Results for crystals of space group I-4m2: effective electron mass, formation energy and band gap

For 14 crystals of space group I-4m2, the effective electron mass, formation energy and band gap were calculated with LDA using CP2K 2026.2, and the results are gathered in the following table. The calculations do not indicate whether every crystal listed here can be made, and some of them are so far known only on paper.

| crystal | electron mass (mₑ) | formation energy (eV/atom) | band gap (eV) |
|---|---|---|---|
| Y2VAsO8 | 1.976 | -2.969 | 3.41 |
| ZrGeO4 | 0.589 | -2.743 | 3.28 |
| LaYV2O8 | 1.055 | -3.287 | 2.90 |
| ScAl2N3 | 0.449 | -1.764 | 2.32 |
| AlGa4N5 | 0.209 | -0.995 | 2.23 |
| VGaSi2O8 | 2.002 | -2.512 | 1.30 |
| La3Ti2N3O4 | 0.394 | -2.854 | 0.86 |
| AlIn6P7 | 0.070 | -0.272 | 0.80 |
| AlGa2SbP2 | 0.104 | -0.345 | 0.51 |
| Hg3Pb2S5 | 0.293 | -0.270 | 0.49 |
| Ti3Si4SnS16 | 0.547 | -0.824 | 0.40 |
| TiSi4Sn3S16 | 0.675 | -0.604 | 0.35 |
| Sc3Ti2N3O4 | 0.525 | -2.582 | 0.34 |
| Ga2InAs2P | 0.026 | -0.287 | 0.32 |

Broadly speaking, the formation energy falls as the effective electron mass rises in this set, so that crystals with a larger effective electron mass mostly show a lower formation energy. The comparison between TiSi4Sn3S16 and La3Ti2N3O4 does not fit this picture. The effective electron mass of TiSi4Sn3S16 is 0.675 mₑ, larger than the 0.394 mₑ of La3Ti2N3O4, but the formation energy of TiSi4Sn3S16 is higher, at -0.604 eV/atom compared with -2.854 eV/atom.